Computed values for crystals that contain sulfur: volume per atom, formation energy and density

These are my r2SCAN+D4 results from the unnamed code for 11 crystals that contain sulfur, listing the volume per atom, formation energy and density of each.

| crystal | structure | volume per atom (Å³) | formation energy (eV/atom) | density (g/cm³) |
|---|---|---|---|---|
| NaH3SO5 | Cc | 10.45 | -1.48 | 2.19 |
| Na2H6SeSO10 | P1 | 10.88 | -1.31 | 2.46 |
| GaInS2 | P6_3mc | 24.05 | -0.76 | 4.29 |
| Ga2TeS2 | I4_1md | 25.44 | -0.74 | 4.32 |
| Cu3AsS4 | P-43m | 17.94 | -0.33 | 4.56 |
| GaCdCuS3 | Cm | 20.43 | -0.76 | 4.63 |
| GaInSeS | P-6m2 | 25.56 | -0.69 | 4.80 |
| In2S3 | R-3c | 22.08 | -0.83 | 4.90 |
| Ga2In2Se3S | P3m1 | 26.31 | -0.68 | 5.03 |
| KAuS | Cmcm | 26.82 | -0.88 | 5.53 |
| Cd3Hg3Te3SeS2 | Cm | 30.66 | -0.39 | 6.61 |

As a rough trend, the entries with a higher density also have a larger volume per atom. One case that doesn't fit is Cu3AsS4 compared with GaInS2. The density of Cu3AsS4 is 4.56 g/cm³ and that of GaInS2 is 4.29 g/cm³, but the volume per atom of Cu3AsS4 (17.94 Å³) is smaller than the 24.05 Å³ of GaInS2. The relation is simple: density equals mean atomic mass over volume per atom, and with u and Å³ the conversion to g/cm³ is a factor of 1.6605. The density ranges from 2.19 g/cm³ for NaH3SO5 up to 6.61 g/cm³ for Cd3Hg3Te3SeS2.